Table of crystals of four elements with their elastic constant C13, elastic constant C33, volume per atom and bulk modulus

This covers 18 crystals of four elements. The elastic constant C13, elastic constant C33, volume per atom and bulk modulus in the table were all obtained from PET-OMat-S calculations in UPET 0.3.1.

| crystal | structure | C13 (GPa) | C33 (GPa) | volume per atom (Å³) | bulk modulus (GPa) |
|---|---|---|---|---|---|
| KNaLi2Se2 | P4mm | 17.6 | 23.0 | 22.964 | 22.72 |
| RbFeNiAs2 | I-4m2 | 26.6 | 43.5 | 21.069 | 38.99 |
| Mg3HgTe3S | P3m1 | 26.2 | 57.2 | 31.997 | 36.85 |
| MgZn3CdTe5 | R3m | 23.5 | 73.8 | 31.870 | 38.67 |
| Cd4HgSe4S | R3m | 30.3 | 75.1 | 29.302 | 45.15 |
| SrGaCuP2 | I-4m2 | 32.4 | 97.7 | 19.482 | 61.02 |
| AlIn4Sb2P3 | R3m | 29.6 | 98.1 | 28.979 | 48.66 |
| Al3Ga2As4N | I-4m2 | 56.0 | 103.4 | 20.192 | 76.46 |
| LaFe2SbO6 | R3 | 45.4 | 124.7 | 12.747 | 99.53 |
| BeCdSi2P4 | I-4 | 59.9 | 126.0 | 19.174 | 82.35 |
| Li3Fe3PdO8 | R-3m | 37.8 | 140.8 | 10.219 | 100.31 |
| Mn3Co2PtSb3 | P3m1 | 84.9 | 180.2 | 17.642 | 114.31 |
| Ba2ScNbO6 | P4/mmm | 77.7 | 226.1 | 14.521 | 137.76 |
| MnFeCoNi5 | P4/mmm | 116.5 | 234.4 | 11.094 | 141.48 |
| FeCoNi5Pt | P4/mmm | 142.8 | 255.7 | 11.583 | 181.29 |
| TiTa2Nb2N5 | R3m | 265.8 | 336.0 | 10.686 | 274.84 |
| Fe2Co3Ni2Pt | R3m | 78.6 | 347.2 | 11.671 | 178.03 |
| AlInAu2O4 | R-3m | 98.4 | 375.6 | 13.303 | 135.87 |

At the top end for bulk modulus is TiTa2Nb2N5 with 274.84 GPa. At the bottom is KNaLi2Se2 with 22.72 GPa. Going up in elastic constant C13, the bulk modulus mostly goes up as well: a higher elastic constant C13 tends to come with a higher bulk modulus. A case that breaks the pattern is Al3Ga2As4N. Its elastic constant C13 is higher than that of Li3Fe3PdO8 (56.0 GPa vs. 37.8 GPa), and still its bulk modulus is lower, 76.46 GPa against 100.31 GPa for Li3Fe3PdO8. Taking the 3 crystals that contain platinum as one group, their mean bulk modulus is 157.88 GPa, while the other crystals average 89.38 GPa.